Crystals of space group P-6m2 that contain sulfur: lattice parameter a and maximum zone-centre phonon frequency without LO shift

Calculations with rVV10 in the unnamed plane-wave code were carried out for 12 crystals of space group P-6m2 that contain sulfur. The table gives the resulting lattice parameter a and maximum zone-centre phonon frequency without LO shift.

```
crystal    a (Å)  max. phonon at Γ, no LO shift (cm⁻¹)
ZnPbS2      3.93                                324.75
NbSnS4      3.51                                353.92
MgCdS2      4.22                                344.43
NbWS4       3.29                                397.42
MoSnS4      3.44                                397.94
NbReMo2S8   3.28                                431.20
BeSnS2      3.57                                623.35
WMoS4       3.21                                444.08
CdHgS2      4.27                                268.48
TiMo3S8     3.25                                436.44
CdSnS2      4.15                                288.50
NbMo2SnS8   3.37                                412.17
```

CdHgS2 shows the largest lattice parameter a, 4.27 Å, whereas WMoS4 shows the smallest, 3.21 Å. On the whole, the maximum zone-centre phonon frequency without LO shift is lower where the lattice parameter a is larger, though the tendency is not strict.

Comparing BeSnS2 with NbWS4 gives a counterexample. The lattice parameter a is larger for BeSnS2 (3.57 Å against 3.29 Å), while the maximum zone-centre phonon frequency without LO shift is higher (623.35 cm⁻¹ against 397.42 cm⁻¹). Of the crystals in the table, 3 contain cadmium. Their mean lattice parameter a is 4.21 Å, while that of the other crystals is 3.43 Å.